### Density of states near the Fermi level, volume per atom and density of crystals of space group F-43m that contain selenium

For 9 crystals of space group F-43m that contain selenium, the density of states near the Fermi level, volume per atom and density were calculated with PBE. The program used was VASP. The table below shows the results. Only the mean atomic mass does not come from the calculations. It is computed from the formula.

```
crystal	DOS within 0.2 eV of the Fermi level (states/eV per atom)	mean atomic mass (u)	volume per atom (Å³)	density (g/cm³)
BaSrInBiSe6	0.7	102	31.9	5.327
RbSe4I	1.7	88	48.5	3.014
BaSrFeBiSe6	0.9	96	28.6	5.585
SiSnSe4	1.8	77	63.6	2.015
BaSrCrBiSe6	0.9	96	29.2	5.458
SrTiSnPbSe6	0.5	94	27.8	5.580
SrCaCrBiSe6	0.8	86	28.5	5.029
SrCrPbBiSe6	0.8	103	28.6	5.988
SrCrCdBiSe6	1.0	93	28.4	5.463
```

Crystals with a higher mean atomic mass mostly have a higher density as well. This is a tendency, not a strict rule. The tendency does not hold for BaSrInBiSe6 and SrTiSnPbSe6. For BaSrInBiSe6, the mean atomic mass is 102 u and the density is 5.327 g/cm³. For SrTiSnPbSe6, they are 94 u and 5.580 g/cm³. So BaSrInBiSe6 has the higher mean atomic mass but the lower density. Why is BaSrInBiSe6 less dense than SrTiSnPbSe6? Its atoms take up more room, with a volume per atom of 31.9 Å³ compared with 27.8 Å³. Since density is the mean atomic mass divided by the volume per atom, this outweighs the heavier atoms of BaSrInBiSe6. Split the table in two groups. The 6 crystals that contain bismuth have a mean density of 5.475 g/cm³, and all others have a mean of 3.536 g/cm³. The highest density in the table belongs to SrCrPbBiSe6 (5.988 g/cm³), and the lowest to SiSnSe4 (2.015 g/cm³).